# Data set: ionisation energy, band gap and electron affinity of films with (10-10) faces

The table below collects the ionisation energy, band gap and electron affinity for 7 films with (10-10) faces. Every value comes from a WC calculation carried out in GPAW. The crystal structures used here had already been relaxed with r2SCAN before these calculations were run.

| crystal | crystal structure | film | ionisation energy (eV) | band gap (eV) | electron affinity (eV) |
|---|---|---|---|---|---|
| ZnO(10-10) | wurtzite | 11.4 Å | 5.762 | 0.9 | 4.900 |
| CdSe(10-10) | wurtzite | 7.6 Å | 5.719 | 1.3 | 4.418 |
| GaSb(10-10) | wurtzite | 14.9 Å | 4.465 | 0.4 | 4.048 |
| Mg3Zn2CdTe6(10-10) | P31m | 20.1 Å | 5.511 | 1.7 | 3.857 |
| MoBiF6(10-10) | R-3 | 4.9 Å | 4.886 | 1.0 | 3.844 |
| MgS(10-10) | wurtzite | 3.5 Å | 6.386 | 3.8 | 2.595 |
| SiC(10-10) | wurtzite | 13.3 Å, H-capped | 4.892 | 2.5 | 2.411 |

Among the crystals listed, the largest electron affinity belongs to ZnO(10-10) (4.900 eV) and the smallest electron affinity to SiC(10-10) (2.411 eV). A larger band gap mostly goes together with a smaller electron affinity in this set, with some exceptions. Set against GaSb(10-10), ZnO(10-10) breaks the pattern: with 0.9 eV its band gap is larger than the 0.4 eV of GaSb(10-10), but with 4.900 eV its electron affinity is larger than the 4.048 eV of GaSb(10-10).